**Density of states near the Fermi level, Fermi velocity, lattice parameter a and density of crystals with the zinc-blende structure that contain sulfur**

Below are the density of states near the Fermi level, Fermi velocity, lattice parameter a and density for 7 crystals with the zinc-blende structure that contain sulfur, calculated with PBE as implemented in VASP. One thing to bear in mind is that PBE usually overestimates volumes slightly, which leaves the densities slightly too low.

```
crystal  DOS within 0.2 eV of the Fermi level (states/eV per atom)  mean Fermi velocity (×10⁵ m/s)  a (Å)  density (g/cm³)
AgS                                                            0.9                            4.56  5.694              5.0
NaS                                                            3.0                            1.17  6.344              1.4
InS                                                            0.6                            4.62  6.314              3.9
TiS                                                            1.4                            2.55  5.463              3.3
LuS                                                            0.5                            5.88  5.966              6.5
ErS                                                            3.7                            0.46  6.221              5.5
FeS                                                            0.8                            4.25  4.953              4.8
```

The density of states near the Fermi level is highest for ErS, at 3.7 states/eV per atom, and lowest for LuS, at 0.5 states/eV per atom. As a rough rule in this table, the density of states near the Fermi level is lower for crystals whose Fermi velocity is higher, although not every pair follows it. One pair that goes against the trend is AgS and FeS. The Fermi velocity is 4.56 ×10⁵ m/s for AgS and 4.25 ×10⁵ m/s for FeS, while the density of states near the Fermi level is 0.9 states/eV per atom and 0.8 states/eV per atom, so the density of states near the Fermi level of AgS is higher despite its higher Fermi velocity.